Calculations with r2SCAN, run in VASP 6.6.1, provide the maximum gap near the Fermi level and maximum atomic spin moment of the 12 point defects in crystals that contain manganese listed below. The underlying structures are those obtained from an earlier relaxation with PBE.

```
crystal     crystal structure                               defect  max. gap near the Fermi level (eV)  max. spin moment of an atom (μB)
CsMnI3               P6_3/mmc         Mn vacancy, cell of 29 atoms                                 1.8                              4.44
MgMn3F8                  Immm     O interstitial, cell of 25 atoms                                 1.7                              4.62
NaMnO2                   C2/m           Ti-doped, cell of 32 atoms                                 1.7                              3.93
MnS                      R-3m           Cd-doped, cell of 28 atoms                                 1.7                              4.35
LiNbMnO4               P4_322            F-doped, cell of 28 atoms                                 1.6                              4.48
ZrMnO3                    R3c           In-doped, cell of 40 atoms                                 1.3                              4.48
Rb2MnS2                  Ibam                               25% Ba                                 1.1                              4.01
Li2MgMn3O8               R-3m  Li-on-Mn antisite, cell of 28 atoms                                 1.1                              2.90
Sc2MnSe4               spinel         Sc vacancy, cell of 27 atoms                                 0.7                              4.31
TiMnO3                    R3c         Mn vacancy, cell of 39 atoms                                 0.7                              4.43
Mn3O4                I4_1/amd           Cd-doped, cell of 28 atoms                                 0.7                              4.43
MnAs2O6                 P-31m    Mn interstitial, cell of 28 atoms                                 0.3                              4.54
```

The maximum atomic spin moment is largest for the O interstitial in MgMn3F8, with 4.62 μB, and smallest for the Li-on-Mn antisite in Li2MgMn3O8, with 2.90 μB. No clear relation between the maximum atomic spin moment and the maximum gap near the Fermi level appears in this table. For Cd-doped MnS the maximum atomic spin moment is 4.35 μB and for the Sc vacancy in Sc2MnSe4 it is 4.31 μB, nearly the same value, but the maximum gap near the Fermi level is 1.7 eV for the former and 0.7 eV for the latter.